Calculations with HSE06 in VASP give the band gaps listed below for 11 crystals that contain hafnium. All calculations use crystal structures that had previously been relaxed with r2SCAN+rVV10. The column of mean atomic mass requires no calculation, as it is determined by the formula. It should be borne in mind that such calculations do not establish whether every one of these crystals can be made. Some are known only on paper.

```
crystal	structure	band gap (eV)	mean atomic mass (u)
HfTi2GeO8	Pmm2	3.9	39.6
HfSnO3	R-3	3.0	69.0
HfS2	CdI2 type	1.8	80.9
HfSn2Se3S3	Cm	1.1	83.2
ZrHfSe4	P2/m	1.1	97.6
HfPtSe4	C2/m	0.6	114.9
Hf2TiSe4S2	P-3m1	0.5	87.2
Hf2TaSe4S2	P3m1	0.0	102.0
HfMoTe2S2	P-6m2	0.0	99.0
Hf2CS2	I4/mmm	0.0	86.6
Hf2TeS3	P3m1	0.0	96.8
```

The 7 crystals that contain sulfur have a mean band gap of 0.5 eV, while the others have a mean of 2.1 eV. In most cases, the crystals with a higher mean atomic mass are those with a smaller band gap.

An exception is found in HfPtSe4 and Hf2CS2: although the mean atomic mass of HfPtSe4 is higher (114.9 u against 86.6 u), its band gap is larger than that of Hf2CS2 (0.6 eV against 0.0 eV). A further exception is ZrHfSe4. Its mean atomic mass of 97.6 u is higher than the 87.2 u of Hf2TiSe4S2, yet its band gap, 1.1 eV, is larger than that of Hf2TiSe4S2 (0.5 eV).